Crystals that contain barium: calculated Grüneisen parameter, maximum zone-centre phonon frequency without LO shift and Debye temperature

All entries in the table below, the Grüneisen parameter, maximum zone-centre phonon frequency without LO shift and Debye temperature of 11 crystals that contain barium, are results of calculations with PBEsol performed in VASP 6.6.1.

| crystal | structure | Grüneisen parameter at 300 K | max. phonon at Γ, no LO shift (cm⁻¹) | elastic Debye temperature (K) |
|---|---|---|---|---|
| BaLiSb | P6_3/mmc | 1.1 | 333.94 | 239.94 |
| BaPd2P2 | I4/mmm | 2.9 | 294.01 | 331.91 |
| Ba2ZnTeO6 | Fm-3m | 2.0 | 678.02 | 412.02 |
| BaPd5 | P6/mmm | 1.8 | 232.58 | 280.39 |
| BaH2 | fluorite | 0.8 | 766.04 | 262.21 |
| Ba2TiNbO6 | Fm-3m | 1.7 | 712.51 | 569.31 |
| BaCd2P2 | P-3m1 | 1.4 | 256.95 | 280.79 |
| BaCl2 | Pnma | 1.9 | 204.52 | 192.45 |
| BaCu2O2 | I4_1/amd | 0.8 | 609.13 | 251.35 |
| Ba2AsCl | R-3m | 1.6 | 149.79 | 190.81 |
| Ba5Se4S | Immm | 1.4 | 191.48 | 220.02 |

As a rule, crystals with a higher maximum zone-centre phonon frequency without LO shift also tend to have a higher Debye temperature, though the tendency is not strict. One exception is BaLiSb: its maximum zone-centre phonon frequency without LO shift of 333.94 cm⁻¹ is higher than that of BaPd5 (232.58 cm⁻¹), but its Debye temperature, 239.94 K, is lower than the 280.39 K of BaPd5.